### Longitudinal speed of sound, elastic constant C12 and elastic constant C11 of crystals of three elements

Calculations with PET-OMAD-S in UPET gave the longitudinal speed of sound, elastic constant C12 and elastic constant C11 of the 14 crystals of three elements listed here.

```
crystal	structure	longitudinal speed of sound (km/s)	C12 (GPa)	C11 (GPa)
CsAu3Se2	P-3m1	1.472	10.4	26.6
Tl3SbSe3	R3m	2.090	13.5	36.5
Cd2AsCl	R3m	2.902	46.5	67.5
NbGaTe2	P-3m1	2.964	23.1	62.1
ZnAl2Se4	I-4	4.185	27.7	61.1
Ta6GaPt	Pm-3	4.327	111.3	374.0
ScGaCu2	Heusler	4.689	97.1	131.6
TiAlAg2	P4mm	4.760	63.3	173.3
PdIrO2	R-3m	4.942	132.4	257.9
Al3InAs4	R3m	4.982	42.5	111.6
SrTaO3	cubic perovskite	5.950	85.1	395.4
AlCuS2	I-42d	6.076	73.3	113.2
Ta3NbC4	I4/mmm	6.197	133.0	632.2
VMoC2	R-3m	8.238	194.9	500.4
```

Crystals with a higher longitudinal speed of sound tended to have a higher elastic constant C11 as well. Compared with Ta6GaPt, Al3InAs4 had a higher longitudinal speed of sound, 4.982 km/s against 4.327 km/s, but a lower elastic constant C11, 111.6 GPa against 374.0 GPa, contrary to the tendency. The tendency did not hold for AlCuS2 and PdIrO2 either. Of the two, AlCuS2 had the higher longitudinal speed of sound (6.076 km/s, against 4.942 km/s for PdIrO2), and yet the elastic constant C11 of AlCuS2, 113.2 GPa, was lower than the 257.9 GPa of PdIrO2.